Data set of band gap, density, lattice parameter c and formation energy for crystals of space group Fmm2 that contain chlorine

This data set lists the band gap, density, lattice parameter c and formation energy of 13 crystals of space group Fmm2 that contain chlorine, all calculated with PBE in VASP 6.6.1.

<table>
<tr><th>crystal</th><th>band gap (eV)</th><th>density (g/cm³)</th><th>c (Å)</th><th>formation energy (eV/atom)</th></tr>
<tr><td>Cu3BiP2Cl2</td><td>0.309</td><td>5.3</td><td>12.32</td><td>−0.137</td></tr>
<tr><td>Cs2SnI3Br2Cl</td><td>0.666</td><td>4.0</td><td>11.70</td><td>−1.226</td></tr>
<tr><td>Cu3AsP2Cl2</td><td>0.000</td><td>4.0</td><td>12.31</td><td>−0.096</td></tr>
<tr><td>Cu2SnP2Cl2</td><td>0.000</td><td>4.0</td><td>13.03</td><td>−0.204</td></tr>
<tr><td>Cd3Br3ClF2</td><td>1.879</td><td>3.9</td><td>11.53</td><td>−1.268</td></tr>
<tr><td>Rb2HfI3Cl3</td><td>2.376</td><td>3.9</td><td>11.50</td><td>−1.675</td></tr>
<tr><td>Cu2GeP2Cl2</td><td>0.000</td><td>3.7</td><td>12.78</td><td>−0.122</td></tr>
<tr><td>K2WBr3Cl3</td><td>0.000</td><td>3.7</td><td>10.36</td><td>−1.208</td></tr>
<tr><td>Cd3BrCl3F2</td><td>2.286</td><td>3.5</td><td>10.86</td><td>−1.323</td></tr>
<tr><td>Na3VSb2Cl2</td><td>0.000</td><td>3.3</td><td>11.35</td><td>−0.656</td></tr>
<tr><td>Cu2SiP2Cl2</td><td>0.380</td><td>2.9</td><td>13.66</td><td>−0.244</td></tr>
<tr><td>Na3VAs2Cl2</td><td>0.494</td><td>2.4</td><td>12.06</td><td>−0.714</td></tr>
<tr><td>Na3VP2Cl2</td><td>0.623</td><td>1.8</td><td>11.96</td><td>−0.728</td></tr>
</table>

The lattice parameter c and the formation energy tend to go together in this table: a larger lattice parameter c usually comes with a higher formation energy. Not every pair follows the trend. Cu2SiP2Cl2, whose lattice parameter c is larger than that of Cu3AsP2Cl2 (13.66 Å versus 12.31 Å), has a formation energy of −0.244 eV/atom, which is lower than the −0.096 eV/atom found for Cu3AsP2Cl2. Of all crystals in the table, Cu2SiP2Cl2 has the largest lattice parameter c (13.66 Å) and K2WBr3Cl3 the smallest (10.36 Å).